This page lists the surface energy, electron affinity, mean nearest-neighbour distance and minimum direct gap of 10 films with (001) faces. I calculated all values with r2SCAN in the unnamed plane-wave code.

| crystal | crystal structure | film | surface energy (J/m²) | electron affinity (eV) | mean nearest-neighbour distance (Å) | minimum direct gap (eV) |
|---|---|---|---|---|---|---|
| RbF(001) | rock salt | 17.2 Å | 0.19 | 0.341 | 2.79 | 5.7 |
| LiBr(001) | rock salt | 13.8 Å | 0.16 | 1.184 | 2.67 | 5.8 |
| LaYO3(001) | C2/m | 17.2 Å | 0.84 | 1.195 | 2.28 | 4.1 |
| HfO2(001) | rutile | 14.6 Å | 2.10 | 1.635 | 2.02 | 4.2 |
| PbS(001) | rock salt | 12.0 Å | 0.17 | 2.869 | 2.71 | 1.8 |
| PbSe(001) | rock salt | 12.5 Å | 0.21 | 3.251 | 2.86 | 1.4 |
| InCl(001) | Cmcm | 15.8 Å | 0.14 | 3.260 | 2.80 | 1.9 |
| ScN(001) | rock salt | 15.8 Å | 1.37 | 3.359 | 2.21 | 0.3 |
| TiO2(001) | C2/m | 12.4 Å | 0.62 | 4.263 | 1.85 | 3.3 |
| HfSe2(001) | P2_1/c | 6.6 Å | 0.35 | 4.715 | 2.53 | 1.7 |

Where the minimum direct gap is larger, the electron affinity is usually smaller. One exception is TiO2(001): its minimum direct gap is larger than that of PbSe(001) (3.3 eV against 1.4 eV), yet its electron affinity is larger (4.263 eV against 3.251 eV). Electron affinity ranges from 0.341 eV for RbF(001) up to 4.715 eV for HfSe2(001).